All 17 films that contain nitrogen in the table were run through VASP 6.6.1 with HSEsol to obtain their electron affinity and minimum direct gap. Before these calculations, all crystal structures had been relaxed with PBE.

```
crystal            crystal structure                    film  electron affinity (eV)  minimum direct gap (eV)
HgSnPN(11-20)                   P3m1                   7.9 Å                     4.5                      1.4
AlN(10-10)                  wurtzite                   5.4 Å                     2.9                      3.8
HfNF(100)                     Pmn2_1                   5.0 Å                     3.4                      3.2
YAl2N3(10-10)                  P-3m1                  13.4 Å                     1.7                      1.1
AlB2N3(100)                     Imm2                   8.2 Å                     2.9                      3.9
YIn2N3(010)                     Immm                   9.7 Å                     3.5                      1.2
Al2InP2N(11-20)                 P3m1                   5.6 Å                     4.3                      1.5
BN(11-20)                   wurtzite                  12.8 Å                     2.2                      5.7
B2PN(11-20)                      R3m                   8.7 Å                     4.2                      1.9
ScInN2(001)                        –  9 Å, In at the surface                     3.3                      1.5
GaIn2N3(100)                   I-4m2                   6.9 Å                     4.7                      1.4
ScAlGaN3(010)                   Imm2                   8.8 Å                     2.0                      3.2
YSc3In3Bi2N9(010)                  –  7 Å, Bi at the surface                     2.9                      1.2
YScInN3(010)                       –   7 Å, Y at the surface                     2.3                      2.5
Ge6As2N4O3(110)                    –  9 Å, As at the surface                     5.0                      1.1
Al2PN(11-20)                    P3m1                   7.0 Å                     3.5                      2.3
YScN2(001)                         –   9 Å, Y at the surface                     1.9                      1.0
```

Range of electron affinity: from 1.7 eV for YAl2N3(10-10) up to 5.0 eV for Ge6As2N4O3(110). Plotted against each other, minimum direct gap and electron affinity scatter without a clear trend in this set. Those that contain phosphorus, 4 in number, average an electron affinity of 4.1 eV. For the other crystals the mean is 3.0 eV.